Table of Poisson's ratio, elastic constant C13 and volume per atom, calculated with PBEsol in VASP 6.6.1, covering 7 crystals that contain sulfur.

```
crystal    structure  Poisson's ratio  C13 (GPa)  volume per atom (Å³)
Be2HgS3         P3m1            0.289       49.9                  17.4
AlGaS5           I-4            0.148       15.0                  20.0
BeCdSeS         P3m1            0.323       42.7                  20.5
CdPb3S4         R-3m            0.320       51.4                  24.1
Cd4HgS5          R3m            0.372       44.6                  25.0
Hg5TeSeS3        R3m            0.378       38.2                  27.9
Cd4Te2SeS        R3m            0.361       33.5                  30.2
```

The volume per atom broadly follows the Poisson's ratio: a higher Poisson's ratio usually comes with a larger volume per atom. Against the trend, Be2HgS3 has a volume per atom of 17.4 Å³, smaller than the 20.0 Å³ of AlGaS5, even though its Poisson's ratio of 0.289 is higher than the 0.148 of AlGaS5.